# Computed values for crystals that contain selenium: mean nearest-neighbour distance and elastic constant C11

For 12 crystals that contain selenium, we collect here the mean nearest-neighbour distance and elastic constant C11 as calculated with PET-MAD-S 1.6+D3(BJ) using UPET. Note on the columns: the mean atomic mass is derived from the formula, not from the calculations.

```
crystal      structure  mean nearest-neighbour distance (Å)  C11 (GPa)  mean atomic mass (u)
YAgSe2            P3m1                               2.6630      90.74                    89
BiSbSe3            R3m                               2.8516      75.52                   114
ZrSn4Se2S8        P3m1                               2.5917     126.56                    65
Ga2SeS           P-6m2                               2.3940     109.12                    63
ZnSe               R3m                               2.4387     105.17                    72
Sn2Se3S           P3m1                               2.6699     111.30                    84
Bi3SbTe3Se3        R3m                               2.9747      67.96                   137
Hg5Se2S3           R3m                               2.5859      70.57                   126
Y2TeSe2          I-4m2                               2.8037      68.02                    93
HfGeSeS3          P3m1                               2.5006     125.93                    71
MgZn4SeS4          R3m                               2.3519     111.41                    49
GaAgSe2          I-42d                               2.4665      74.56                    84
```

At one end of the range sits ZrSn4Se2S8, with an elastic constant C11 of 126.56 GPa. At the other end is Bi3SbTe3Se3, with 67.96 GPa. Looking down the table, the crystals with a higher mean atomic mass mostly show a lower elastic constant C11. Not every crystal follows this pattern. Compare ZrSn4Se2S8 and MgZn4SeS4, whose mean atomic mass values are 65 u and 49 u, respectively. Although the mean atomic mass of ZrSn4Se2S8 is higher, its elastic constant C11 (126.56 GPa) is higher than that of MgZn4SeS4 (111.41 GPa). The 6 crystals that contain sulfur have a mean elastic constant C11 of 109.15 GPa, compared with 80.33 GPa for the rest.